Below you will find 9 crystals that contain germanium. Their density and density of states near the Fermi level were calculated with LDA, and CP2K was the program used. Strictly speaking, the mean atomic mass is not a result of these calculations but a value that follows from the formula.

```
crystal    structure  mean atomic mass (u)  density (g/cm³)  DOS within 0.2 eV of the Fermi level (states/eV per atom)
V3Ge           Pm-3n                  56.4             7.40                                                        1.5
V2GeC       P6_3/mmc                  46.6             6.87                                                        0.6
ZrSiGe2         P3m1                  66.1             4.55                                                        0.5
TiSiGe          C2/c                  49.5             5.74                                                        0.4
GeSn5C4          R3m                  71.4             6.82                                                        0.3
Zr2SiGe       Pmn2_1                  70.8             6.76                                                        0.2
Si3GeC6          R3m                  22.9             3.94                                                        0.2
SiGe            C2/c                  50.4             4.45                                                        0.1
Mg2ZnGeO4     P4/mmm                  31.3             5.04                                                        0.1
```

As a general pattern, the density of states near the Fermi level tends to be higher where the density is higher. Some crystals may not follow it. Looking closely, Zr2SiGe and ZrSiGe2 do not fit the pattern. The density is 6.76 g/cm³ for Zr2SiGe and 4.55 g/cm³ for ZrSiGe2, while the density of states near the Fermi level is 0.2 states/eV per atom for Zr2SiGe and 0.5 states/eV per atom for ZrSiGe2, so the density of states near the Fermi level of Zr2SiGe is lower. A general point about LDA: its volumes tend to be slightly too small, and its densities slightly too high.